This table holds the densities of states near the Fermi level that I calculated for 11 crystals that contain silicon. The calculations were done with r2SCAN in GPAW. For the structures, I used those obtained earlier by relaxation with PBEsol. The column with the mean atomic mass comes from the formulas, not from the calculations.

```json
[
  {"crystal": "Hf2GaSi", "structure": "Pmn2_1", "DOS within 0.2 eV of the Fermi level (states/eV per atom)": 0.426, "mean atomic mass (u)": 113.7},
  {"crystal": "Pd2SiGe", "structure": "Pmn2_1", "DOS within 0.2 eV of the Fermi level (states/eV per atom)": 0.230, "mean atomic mass (u)": 78.4},
  {"crystal": "Ru2SiGe", "structure": "Pmn2_1", "DOS within 0.2 eV of the Fermi level (states/eV per atom)": 0.662, "mean atomic mass (u)": 75.7},
  {"crystal": "Ni2SiGe", "structure": "Pmn2_1", "DOS within 0.2 eV of the Fermi level (states/eV per atom)": 0.243, "mean atomic mass (u)": 54.5},
  {"crystal": "ZrSi2Ge2C", "structure": "P3m1", "DOS within 0.2 eV of the Fermi level (states/eV per atom)": 0.425, "mean atomic mass (u)": 50.8},
  {"crystal": "ZrTi3Si3Ge", "structure": "Pm", "DOS within 0.2 eV of the Fermi level (states/eV per atom)": 0.260, "mean atomic mass (u)": 49.0},
  {"crystal": "TiMo2Si6", "structure": "C222", "DOS within 0.2 eV of the Fermi level (states/eV per atom)": 0.352, "mean atomic mass (u)": 45.4},
  {"crystal": "NiRuSi4", "structure": "P4/mmm", "DOS within 0.2 eV of the Fermi level (states/eV per atom)": 0.329, "mean atomic mass (u)": 45.4},
  {"crystal": "Co2NiSi6", "structure": "Immm", "DOS within 0.2 eV of the Fermi level (states/eV per atom)": 0.221, "mean atomic mass (u)": 38.3},
  {"crystal": "TiCrSiC", "structure": "R3m", "DOS within 0.2 eV of the Fermi level (states/eV per atom)": 0.915, "mean atomic mass (u)": 35.0},
  {"crystal": "TiSi2", "structure": "Fddd", "DOS within 0.2 eV of the Fermi level (states/eV per atom)": 0.342, "mean atomic mass (u)": 34.7}
]
```

The mean atomic mass and the density of states near the Fermi level do not appear to be related in any clear way here. Averaged over the 3 crystals that contain nickel, the density of states near the Fermi level is 0.264 states/eV per atom, against 0.452 states/eV per atom for the remaining ones.